This table collects calculated bulk modulus and mean nearest-neighbour distance for 15 crystals of space group Im-3m. The method throughout is PBEsol, and the program is VASP 6.6.1.

| crystal | bulk modulus (GPa) | mean nearest-neighbour distance (Å) |
|---|---|---|
| Ca12Si3SnO4 | 64.0 | 2.5379 |
| Al3Ni4Sn | 166.7 | 2.5418 |
| Y4CuIr3 | 126.6 | 2.9371 |
| Li3Mg5 | 29.5 | 2.9914 |
| Ta7Ag | 203.1 | 2.8287 |
| Cs3RbCl4 | 19.0 | 3.4932 |
| Cs3RbBr4 | 16.0 | 3.6480 |
| Y4CdHg3 | 71.5 | 3.1788 |
| Sc3TiRu4 | 175.4 | 2.7140 |
| Y3ScAg4 | 78.6 | 3.0613 |
| Cs3RbF4 | 32.2 | 3.0683 |
| Cs3RbI4 | 13.0 | 3.8792 |
| Al4RhIr3 | 239.9 | 2.5864 |
| Cs4ICl3 | 16.0 | 3.6524 |
| Te3Se | 63.3 | 3.0658 |

The highest bulk modulus in the table belongs to Al4RhIr3 (239.9 GPa). The lowest bulk modulus belongs to Cs3RbI4 (13.0 GPa). Broadly, the bulk modulus moves against the mean nearest-neighbour distance: a larger mean nearest-neighbour distance mostly goes with a lower bulk modulus. Ta7Ag and Ca12Si3SnO4 show an exception. The mean nearest-neighbour distance is larger for Ta7Ag (2.8287 Å, against 2.5379 Å for Ca12Si3SnO4), yet the bulk modulus of Ta7Ag is higher: 203.1 GPa against 64.0 GPa. The bulk modulus falls at every step along Cs3RbF4 32.2 GPa, Cs3RbCl4 19.0 GPa, Cs3RbBr4 16.0 GPa, Cs3RbI4 13.0 GPa. In this series one element is replaced by the next one down its group, and nothing else changes. Although the mean nearest-neighbour distance of Ca12Si3SnO4 (2.5379 Å) is close to that of Al4RhIr3 (2.5864 Å), their bulk moduli are well apart, at 64.0 GPa and 239.9 GPa.